## Results for films that contain aluminium: electron affinity, ionisation energy and band gap

The following table holds the electron affinity, ionisation energy and band gap of 16 films that contain aluminium. All values come from calculations with rSCAN in VASP 6.6.1. The crystal structures stem from an earlier relaxation with PBEsol.

| crystal | crystal structure | film | electron affinity (eV) | ionisation energy (eV) | band gap (eV) |
|---|---|---|---|---|---|
| Sc2Al5N7(110) | – | 11 Å, Sc at the surface | 1.8 | 3.6 | 1.8 |
| ScAlN2(11-20) | R-3m | 9.1 Å | 2.7 | 4.0 | 1.3 |
| GaAlSb2(11-20) | R3m | 13.0 Å | 4.1 | 4.9 | 0.8 |
| Al2PN(11-20) | R3m | 10.3 Å | 4.0 | 5.1 | 1.1 |
| AlGaSbAs(11-20) | R3m | 8.4 Å | 4.1 | 5.2 | 1.1 |
| Al2SbP(11-20) | R3m | 10.3 Å | 4.6 | 5.2 | 0.6 |
| AlInAs2(11-20) | R3m | 8.3 Å | 4.0 | 5.5 | 1.4 |
| Al4GaAs5(010) | Imm2 | 10.1 Å | 4.5 | 5.5 | 1.1 |
| Al2Ga5In3N10(11-20) | – | 8 Å, Al at the surface | 4.4 | 5.8 | 1.4 |
| AlInP2(11-20) | R3m | 8.0 Å | 4.1 | 5.8 | 1.7 |
| Al5As2P3(100) | Imm2 | 7.9 Å | 4.3 | 5.9 | 1.6 |
| AlN(10-10) | wurtzite | 5.4 Å | 3.0 | 6.0 | 3.0 |
| AlAgSe2(110) | I-42d | 10.4 Å | 4.0 | 6.1 | 2.1 |
| LiAlO2(11-20) | R-3m | 5.6 Å | 2.2 | 6.3 | 4.1 |
| Al5B2N7(110) | – | 11 Å, B at the surface | 5.1 | 6.8 | 1.7 |
| Al2O3(0001) | R-3c | 13.0 Å | 1.3 | 7.0 | 5.6 |

- The largest value of the band gap belongs to Al2O3(0001) (5.6 eV) and the smallest to Al2SbP(11-20) (0.6 eV).
- The band gap and the ionisation energy tend to move together: where the band gap is larger, the ionisation energy is usually higher too.
- A comparison of Sc2Al5N7(110) and Al4GaAs5(010) runs against this tendency. Sc2Al5N7(110) has the larger band gap of the two (1.8 eV against 1.1 eV), while its ionisation energy (3.6 eV) is lower than that of Al4GaAs5(010) (5.5 eV).
- The mean band gap is 0.8 eV among the 3 crystals that contain antimony and 2.1 eV among the others.